Density and minimum direct gap of crystals of space group P4/nmm

Below are the density and minimum direct gap of 12 crystals of space group P4/nmm. The calculations used SCAN as implemented in VASP 6.6.1. The mean atomic mass was obtained from the formula and is not an output of the runs.

| crystal | density (g/cm³) | mean atomic mass (u) | minimum direct gap (eV) |
|---|---|---|---|
| SrClF | 4.0 | 47.4 | 6.49 |
| YClO | 4.6 | 46.8 | 5.57 |
| LaClO | 5.4 | 63.5 | 4.65 |
| KLiS | 2.0 | 26.0 | 3.79 |
| PbClF | 7.2 | 87.2 | 3.76 |
| KLiSe | 2.9 | 41.7 | 3.23 |
| KLiTe | 3.2 | 57.9 | 3.04 |
| RbLiSe | 3.6 | 57.1 | 3.01 |
| CsLiSe | 4.2 | 72.9 | 2.80 |
| KMnSb | 4.1 | 71.9 | 1.07 |
| RbMnSb | 4.6 | 87.4 | 0.99 |
| CsMnSb | 5.1 | 103.2 | 0.93 |

The mean atomic mass and the density tend to rise together: a higher mean atomic mass usually comes with a higher density. The tendency does not hold for KLiTe and YClO. Although KLiTe has a higher mean atomic mass (57.9 u against 46.8 u), its density of 3.2 g/cm³ is lower than the 4.6 g/cm³ of YClO. The volume per atom is 29.919 Å³ for KLiTe and 16.752 Å³ for YClO. This difference more than makes up for the heavier atoms of KLiTe, which is why KLiTe has the lower density. The 5 crystals that contain lithium have a mean density of 3.2 g/cm³, the others a mean of 5.0 g/cm³. With a mean atomic mass of 87.2 u for PbClF and 87.4 u for RbMnSb, the two are close, yet their densities differ: 7.2 g/cm³ against 4.6 g/cm³. The density increases at every step of the series KMnSb 4.1 g/cm³, RbMnSb 4.6 g/cm³, CsMnSb 5.1 g/cm³, where only one element changes down a group.